Calculations with PBEsol in the unnamed code were made for 6 crystals of space group Im-3m that contain lanthanum, and the density, lattice parameter a and band gap obtained from them are listed below.

| crystal | density (g/cm³) | a (Å) | band gap (eV) |
|---|---|---|---|
| LaLu3Al4O12 | 8.0 | 7.3669 | 3.1 |
| La3LuAl4O12 | 7.1 | 7.4855 | 3.3 |
| La3YAl4O12 | 6.4 | 7.4963 | 3.3 |
| LaY3Al4O12 | 5.8 | 7.4001 | 3.0 |
| SrCa4La3 | 3.5 | 8.5527 | 0.0 |
| Sr3Ca4La | 2.7 | 8.8262 | 0.0 |

In most cases, a crystal with a higher density than another also had a larger band gap. One exception was LaLu3Al4O12: its density was higher than that of La3YAl4O12 (8.0 g/cm³ against 6.4 g/cm³), yet its band gap, 3.1 eV, was smaller than the 3.3 eV of La3YAl4O12.